The unnamed code was used with r2SCAN to calculate the elastic constant C11, elastic constant C44 and elastic constant C12 of the 17 crystals of space group P-6m2 that contain carbon tabulated below.

```
crystal    C11 (GPa)  C44 (GPa)  C12 (GPa)
W2MoC3           696      297.5        240
WMo2C3           674      281.1        228
CrMoCN           637      260.7        178
NbW2CN2          704      224.6        201
TaW2C3           654      222.3        226
TaNb2CN2         582      169.1        202
TaMoC2           569      159.9        217
NbAlMoC          343      151.0         83
ZrVC2            261      136.9        215
TiNbAlC          336      133.2         91
SiC              501      115.8         89
TiNb2CN2         526      106.2        189
HfNb3C2N2        567       92.2        185
Ta4NbC5          528       66.8        175
TaVC2            504       53.4        181
TaNb2C3          496       47.2        173
LiIn2TlC2         69       10.1         35
```

At 240 GPa, the elastic constant C12 of W2MoC3 is the highest in the table, whereas that of LiIn2TlC2, at 35 GPa, is the lowest. There is a broad tendency for a higher elastic constant C11 to go with a higher elastic constant C12.

Ta4NbC5 and ZrVC2 go against this tendency. The elastic constant C11 of Ta4NbC5 is higher (528 GPa compared with 261 GPa), but its elastic constant C12, at 175 GPa, is lower than the 215 GPa of ZrVC2. Of the crystals in the table, 4 contain tungsten. Their mean elastic constant C12 is 224 GPa, whereas the others average 155 GPa. For SiC and TaVC2, the elastic constant C11 is much the same, 501 GPa as against 504 GPa. The elastic constant C12 is not: 89 GPa for SiC and 181 GPa for TaVC2. Whether each of these crystals can be made is not shown by the calculations, and some of them exist only on paper.